Listed here are densities of states near the Fermi level for 17 crystals of space group P4/nmm. They were obtained from calculations with the unnamed plane-wave code at the r2SCAN level. Mean atomic masses follow from the formula of each crystal and are not results of the calculations.

<table>
<tr><th>crystal</th><th>DOS within 0.2 eV of the Fermi level (states/eV per atom)</th><th>mean atomic mass (u)</th></tr>
<tr><td>AlCu2</td><td>0.36</td><td>51.36</td></tr>
<tr><td>CrWSbO</td><td>0.37</td><td>93.40</td></tr>
<tr><td>HfNbN</td><td>0.45</td><td>95.13</td></tr>
<tr><td>HfTiN2</td><td>0.38</td><td>63.59</td></tr>
<tr><td>Cu2Sb</td><td>0.28</td><td>82.95</td></tr>
<tr><td>LuO2</td><td>0.31</td><td>68.99</td></tr>
<tr><td>TiCuW</td><td>0.48</td><td>98.42</td></tr>
<tr><td>ScTiSi</td><td>0.76</td><td>40.30</td></tr>
<tr><td>MgAu</td><td>0.34</td><td>110.64</td></tr>
<tr><td>ScHfSn</td><td>0.56</td><td>114.05</td></tr>
<tr><td>YScSb</td><td>0.81</td><td>85.21</td></tr>
<tr><td>CrAl</td><td>0.42</td><td>39.49</td></tr>
<tr><td>TaNbC2</td><td>0.33</td><td>74.47</td></tr>
<tr><td>NiIrGe</td><td>0.89</td><td>107.85</td></tr>
<tr><td>LaScTe</td><td>0.82</td><td>103.82</td></tr>
<tr><td>TiMo2N</td><td>0.57</td><td>63.44</td></tr>
<tr><td>BaGa2</td><td>0.29</td><td>92.26</td></tr>
</table>

The density of states near the Fermi level and the mean atomic mass show no consistent trend with respect to each other here. The 4 crystals that contain scandium have a mean density of states near the Fermi level of 0.74 states/eV per atom. For the others the mean is 0.42 states/eV per atom. Of the crystals listed, NiIrGe has the highest density of states near the Fermi level, at 0.89 states/eV per atom, and Cu2Sb the lowest, at 0.28 states/eV per atom.